This brief covers 7 crystals that contain copper. Their mean nearest-neighbour distance and Debye temperature, as listed in the table, were calculated with EAM in LAMMPS.

```
crystal       structure  mean nearest-neighbour distance (Å)  elastic Debye temperature (K)
Co2Ni3Cu2            Cm                               2.4864                          423.6
CoNiCu               Cm                               2.4890                          405.4
Co3NiCu2             Cm                               2.4972                          402.9
TiCu4Pt           F-43m                               2.5191                          354.6
CoNi3Cu8Ag4        P3m1                               2.5688                          257.6
Cu2AgPt            R-3m                               2.6375                          255.3
CuPt3        Cu3Au type                               2.6998                          275.3
```

In terms of mean nearest-neighbour distance, CuPt3 (2.6998 Å) and Co2Ni3Cu2 (2.4864 Å) mark the two ends of the range. The table shows Debye temperature and mean nearest-neighbour distance moving in opposite directions: where the Debye temperature is higher, the mean nearest-neighbour distance is mostly smaller. CuPt3 and CoNi3Cu8Ag4 run against this tendency. The Debye temperature of CuPt3 is higher (275.3 K against 257.6 K), yet its mean nearest-neighbour distance is larger (2.6998 Å against 2.5688 Å).